Crystals that contain nickel compared by mean nearest-neighbour distance and maximum atomic spin moment

The table lists mean nearest-neighbour distance and maximum atomic spin moment for 11 crystals that contain nickel. All values were calculated with PBE in VASP 6.6.1.

| crystal | mean nearest-neighbour distance (Å) | max. spin moment of an atom (μB) |
|---|---|---|
| MnCoNi (P3m1) | 2.4099 | 2.38 |
| LuFeNiO4 (R3m) | 1.9656 | 2.77 |
| NiCuPt2 (P-6m2) | 2.6626 | 0.81 |
| YCo4Ni (P-6m2) | 2.4975 | 1.51 |
| Ni2CuO3 (I4/mmm) | 2.0602 | 1.37 |
| Al4Co2NiPt (Amm2) | 2.5070 | 0.81 |
| FeNi2AsO6 (R3) | 1.9209 | 1.48 |
| TiAl2Ni (Heusler) | 2.6415 | 0.65 |
| Ni3Au2Pd2Pt (Fmm2) | 2.6516 | 0.72 |
| Ni5Pd3 (I4/mmm) | 2.6062 | 0.81 |
| Mn2Ni2N (Cmmm) | 1.9322 | 2.77 |

The 3 crystals that contain platinum have a mean maximum atomic spin moment of 0.78 μB. The others average 1.72 μB. As a rule, a larger maximum atomic spin moment goes with a smaller mean nearest-neighbour distance. Some crystals may not follow it. Not every crystal fits. MnCoNi has a larger maximum atomic spin moment than FeNi2AsO6 (2.38 μB against 1.48 μB), but a larger mean nearest-neighbour distance (2.4099 Å against 1.9209 Å).